The table lists the elastic constant C11 and elastic constant C13 of 13 crystals that contain palladium. All values were calculated with PET-OMat-S in UPET.

| crystal | structure | C11 (GPa) | C13 (GPa) |
|---|---|---|---|
| Ni2Pd | I4/mmm | 288.99 | 162.64 |
| Co3Pd3Pt2 | P4mm | 235.01 | 134.96 |
| AlFeNi3Pd3 | P-4m2 | 196.39 | 128.41 |
| PdPtP | P-62m | 178.52 | 123.61 |
| NiPd2Si6 | I4/mmm | 159.62 | 120.31 |
| Ni4Pd3SiGe4 | I4mm | 189.15 | 114.66 |
| LaCu4Pd | R3m | 145.90 | 74.77 |
| Al2PdGe2 | P-3m1 | 104.16 | 68.29 |
| NiPd5Te6 | P-3m1 | 121.58 | 68.19 |
| CuPdGe4 | R-3m | 82.45 | 67.57 |
| Hg2PdPt3Te6 | P-3m1 | 91.90 | 37.00 |
| SrZrPd2Bi2 | R3m | 113.67 | 36.51 |
| K4PdPtC4 | P-3m1 | 38.14 | 9.63 |

Ni2Pd has the highest elastic constant C11 in the table, at 288.99 GPa. K4PdPtC4 has the lowest, at 38.14 GPa. Where the elastic constant C11 is higher, the elastic constant C13 is mostly higher too. Check SrZrPd2Bi2 and CuPdGe4 for yourself. SrZrPd2Bi2 has the higher elastic constant C11 (113.67 GPa, against 82.45 GPa for CuPdGe4), yet its elastic constant C13 (36.51 GPa) is lower than that of CuPdGe4 (67.57 GPa). Averaged over the 5 crystals that contain nickel, the elastic constant C11 is 191.15 GPa. Averaged over the others, it is 123.72 GPa.